The following table covers 12 crystals of space group P-43m. Their mean nearest-neighbour distance and effective electron mass are not measured values but results of GFN1-xTB calculations that I carried out with tblite. I obtained the mean atomic mass from the formula, not from the calculations.

\begin{tabular}{lrrr}
\hline
crystal & mean atomic mass (u) & mean nearest-neighbour distance (Å) & electron mass (mₑ) \\
\hline
Ag3AuCl4 & 83 & 2.62 & 0.79 \\
Si3SnC4 & 31 & 1.94 & 0.52 \\
B4AsP3 & 26 & 1.99 & 0.44 \\
B4As3P & 37 & 2.02 & 0.36 \\
Cu3AgCl4 & 55 & 2.41 & 0.55 \\
NaAg3I4 & 107 & 2.87 & 0.27 \\
B4SbP3 & 32 & 2.02 & 0.54 \\
Ag4Br3Cl & 88 & 2.67 & 0.74 \\
CuAg3I4 & 112 & 2.75 & 0.30 \\
Ge3C5 & 35 & 1.76 & 0.77 \\
Si3PbC4 & 42 & 1.98 & 0.55 \\
SiC7 & 14 & 1.64 & 0.51 \\
\hline
\end{tabular}

The effective electron mass ranges from 0.27 mₑ for NaAg3I4 to 0.79 mₑ for Ag3AuCl4. Across this set, the effective electron mass gives no reliable indication of the mean nearest-neighbour distance. Averaged over the 3 crystals that contain chlorine, the effective electron mass is 0.69 mₑ. For the rest of the table, the mean is 0.47 mₑ.